## Maximum zone-centre phonon frequency without LO shift and lattice parameter a of crystals with the zinc-blende structure

The values below are calculated with PBEsol in GPAW 26.7.0 and cover the maximum zone-centre phonon frequency without LO shift and lattice parameter a of 10 crystals with the zinc-blende structure.

<table>
<tr><th>crystal</th><th>max. phonon at Γ, no LO shift (cm⁻¹)</th><th>a (Å)</th></tr>
<tr><td>MoC</td><td>579.4</td><td>4.6420</td></tr>
<tr><td>HfC</td><td>561.4</td><td>5.0099</td></tr>
<tr><td>ZrC</td><td>532.8</td><td>5.0380</td></tr>
<tr><td>MgO</td><td>496.7</td><td>4.5800</td></tr>
<tr><td>CdO</td><td>334.7</td><td>5.0480</td></tr>
<tr><td>TiGe</td><td>252.2</td><td>5.7606</td></tr>
<tr><td>CdS</td><td>234.9</td><td>5.8170</td></tr>
<tr><td>HgO</td><td>202.4</td><td>5.2142</td></tr>
<tr><td>CuCl</td><td>172.7</td><td>5.3115</td></tr>
<tr><td>HgSe</td><td>127.3</td><td>6.1470</td></tr>
</table>

The maximum zone-centre phonon frequency without LO shift mostly decreases as the lattice parameter a increases: a larger lattice parameter a usually comes with a lower maximum zone-centre phonon frequency without LO shift. HfC departs from this trend: its lattice parameter a is larger than that of MgO (5.0099 Å against 4.5800 Å), yet its maximum zone-centre phonon frequency without LO shift is higher (561.4 cm⁻¹ against 496.7 cm⁻¹). The comparison of TiGe with HgO yields another exception. Here TiGe shows the larger lattice parameter a, 5.7606 Å against 5.2142 Å, and nonetheless its maximum zone-centre phonon frequency without LO shift is higher, 252.2 cm⁻¹ against 202.4 cm⁻¹. For the 3 crystals that contain carbon, we find a mean lattice parameter a of 4.8966 Å. The remaining crystals average 5.4112 Å. The maximum zone-centre phonon frequency without LO shift separates ZrC (532.8 cm⁻¹) clearly from CdO (334.7 cm⁻¹), even though their values of lattice parameter a are nearly equal at 5.0380 Å and 5.0480 Å. With 6.1470 Å, HgSe tops the table in lattice parameter a, and MgO comes last with 4.5800 Å.